Point defects in crystals that contain niobium: change in volume per atom and distance to the site's neighbours

The following values of the change in volume per atom and distance to the site's neighbours refer to 11 point defects in crystals that contain niobium and were obtained from PET-OMat-S calculations performed with UPET 0.3.1.

| crystal | crystal structure | defect | change in volume (%) | mean distance to neighbours (Å) |
|---|---|---|---|---|
| NbB2 | P6/mmm | 6.25% Al | 5.06 | 2.011 |
| Ba2ZrNbO6 | Fm-3m | Fe-doped, cell of 40 atoms | 0.11 | 2.169 |
| LiNbO3 | R3c | Fe-doped, cell of 40 atoms | 0.62 | 2.175 |
| Nb3CN2 | I4/mmm | 3.7% Ta | -0.09 | 2.181 |
| ZrNbN2 | P-3m1 | C-doped, cell of 32 atoms | 0.20 | 2.253 |
| Hf2NbCN2 | Pmm2 | 12.5% O | 0.53 | 2.397 |
| TaNbC2 | P-6m2 | 5.56% P | 2.45 | 2.409 |
| NbCu3Se4 | P-43m | Mo-doped, cell of 32 atoms | -1.24 | 2.422 |
| NbN | NiAs type | 25% P | 11.15 | 2.573 |
| TaNb5As3P3 | C2 | Se-doped, cell of 36 atoms | 0.50 | 2.634 |
| NbSi2 | P6_422 | Ge-doped, cell of 27 atoms | 0.63 | 2.892 |

The change in volume per atom does not appear to follow the distance to the site's neighbours in any systematic way for the crystals listed here. With 11.15 %, NbN with 25% P shows the largest change in volume per atom of the set, while Mo-doped NbCu3Se4, with -1.24 %, shows the smallest.